Using UPET with PET-OMAD-S+D3(BJ), we computed the maximum zone-centre phonon frequency without LO shift and lattice parameter a for a set of 21 crystals of space group P-4m2, listed in the table that follows.

| crystal | max. phonon at Γ, no LO shift (cm⁻¹) | a (Å) |
|---|---|---|
| Cd2TeSe | 182 | 4.40 |
| GaInAs2 | 247 | 4.10 |
| Ga2SbAs | 249 | 4.11 |
| Hg6SeS5 | 276 | 4.14 |
| Cd6SeS5 | 296 | 4.11 |
| In2AsP | 311 | 4.19 |
| CdZnS2 | 317 | 3.89 |
| GaAlSb2 | 335 | 4.29 |
| GaInP2 | 345 | 3.95 |
| Ga2AsP | 352 | 3.88 |
| Al2SbAs | 362 | 4.14 |
| AlGa2In3As6 | 363 | 4.10 |
| AlGa2InAs4 | 372 | 4.03 |
| Al2AsP | 424 | 3.91 |
| AlInP2 | 426 | 3.97 |
| GaBSb2 | 527 | 3.92 |
| KMgScN2 | 528 | 3.87 |
| Be2TeS | 595 | 3.68 |
| GaBAs2 | 613 | 3.62 |
| GaInN2 | 623 | 3.32 |
| GaBN2 | 933 | 2.80 |

On the whole, the lattice parameter a and the maximum zone-centre phonon frequency without LO shift run against each other: where the lattice parameter a is larger, the maximum zone-centre phonon frequency without LO shift tends to be lower. Compare GaAlSb2 with GaInAs2: the lattice parameter a is larger for GaAlSb2 (4.29 Å against 4.10 Å), while the maximum zone-centre phonon frequency without LO shift is higher (335 cm⁻¹ against 247 cm⁻¹). We also see an exception in AlGa2In3As6 compared with CdZnS2. At 4.10 Å, AlGa2In3As6 has a larger lattice parameter a than CdZnS2 (3.89 Å), but a higher maximum zone-centre phonon frequency without LO shift (363 cm⁻¹ against 317 cm⁻¹). Of all the crystals, 3 contain nitrogen. Their mean maximum zone-centre phonon frequency without LO shift is 695 cm⁻¹, against 366 cm⁻¹ for the remaining ones. Keep in mind that these calculations say nothing about whether every crystal here can be made. Some are known only on paper.